The entries of the following table give the distance to the site's neighbours and change in volume per atom of 9 point defects in crystals that contain silicon, as computed with LDA in CP2K.

| crystal | crystal structure | defect | mean distance to neighbours (Å) | change in volume (%) |
|---|---|---|---|---|
| SiSe2 | Ibam | Fe-doped, cell of 36 atoms | 2.31 | −1.55 |
| Si7SnC8 | Cm | 12.5% N | 1.94 | −0.63 |
| Si5Sn | P3m1 | As-doped, cell of 24 atoms | 2.51 | 0.34 |
| SiGe | I-4m2 | P-doped, cell of 30 atoms | 2.36 | −0.63 |
| Si3Ge5Sn2 | R3m | B-doped, cell of 30 atoms | 2.14 | −2.97 |
| NiSi | P2_13 | 25% Sn | 2.55 | 11.75 |
| Si5C | P-6m2 | Sn-doped, cell of 36 atoms | 2.45 | 1.61 |
| Si2GeC | Cm | 5.56% Ga | 2.08 | 0.37 |
| Si | I4_1/amd | 3.12% In | 2.76 | 2.83 |

In these crystals, a larger change in volume per atom generally goes along with a larger distance to the site's neighbours. Comparing Si2GeC with 5.56% Ga with P-doped SiGe shows a departure from the tendency: Si2GeC with 5.56% Ga has the larger change in volume per atom (0.37 % versus −0.63 %) but the smaller distance to the site's neighbours (2.08 Å versus 2.36 Å). Among all entries, the largest distance to the site's neighbours is found for Si with 3.12% In and the smallest distance to the site's neighbours for Si7SnC8 with 12.5% N, with values of 2.76 Å and 1.94 Å respectively. The 3 crystals that contain carbon have a mean distance to the site's neighbours of 2.16 Å, while the mean for the remaining crystals is 2.44 Å.